This section turns to 9 crystals that contain indium, whose estimated Vickers hardness and bulk modulus were computed with SevenNet-l3i5 as implemented in SevenNet and are listed in the table that follows.

```json
[
  {"crystal": "AlGa4InN6", "structure": "Cm", "estimated Vickers hardness (GPa)": 13.00, "bulk modulus (GPa)": 165.8},
  {"crystal": "Ga2InP3", "structure": "P6_3mc", "estimated Vickers hardness (GPa)": 5.21, "bulk modulus (GPa)": 62.9},
  {"crystal": "AlInAs2", "structure": "P-4m2", "estimated Vickers hardness (GPa)": 3.91, "bulk modulus (GPa)": 57.5},
  {"crystal": "In4AsP3", "structure": "P-43m", "estimated Vickers hardness (GPa)": 4.70, "bulk modulus (GPa)": 57.0},
  {"crystal": "Ga4InAs5", "structure": "Imm2", "estimated Vickers hardness (GPa)": 4.29, "bulk modulus (GPa)": 56.6},
  {"crystal": "Al4InSb5", "structure": "Cm", "estimated Vickers hardness (GPa)": 2.43, "bulk modulus (GPa)": 43.5},
  {"crystal": "GaIn2Sb3", "structure": "P3m1", "estimated Vickers hardness (GPa)": 2.07, "bulk modulus (GPa)": 34.7},
  {"crystal": "AlGa2InSb4", "structure": "Cm", "estimated Vickers hardness (GPa)": 2.47, "bulk modulus (GPa)": 33.9},
  {"crystal": "Ga3InSb4", "structure": "P-43m", "estimated Vickers hardness (GPa)": 2.47, "bulk modulus (GPa)": 29.4}
]
```

Of all the crystals listed, AlGa4InN6 shows the highest bulk modulus (165.8 GPa), while the lowest bulk modulus belongs to Ga3InSb4 (29.4 GPa). As a rough tendency, rather than a strict rule, the bulk modulus is higher for those crystals whose estimated Vickers hardness is higher. Ga3InSb4 runs against this tendency: its estimated Vickers hardness of 2.47 GPa is higher than that of GaIn2Sb3 (2.07 GPa), yet its bulk modulus, 29.4 GPa, is lower than the 34.7 GPa found for GaIn2Sb3. Averaging the bulk modulus separately gives 35.4 GPa for the 4 crystals that contain antimony and 80.0 GPa for the rest of the table.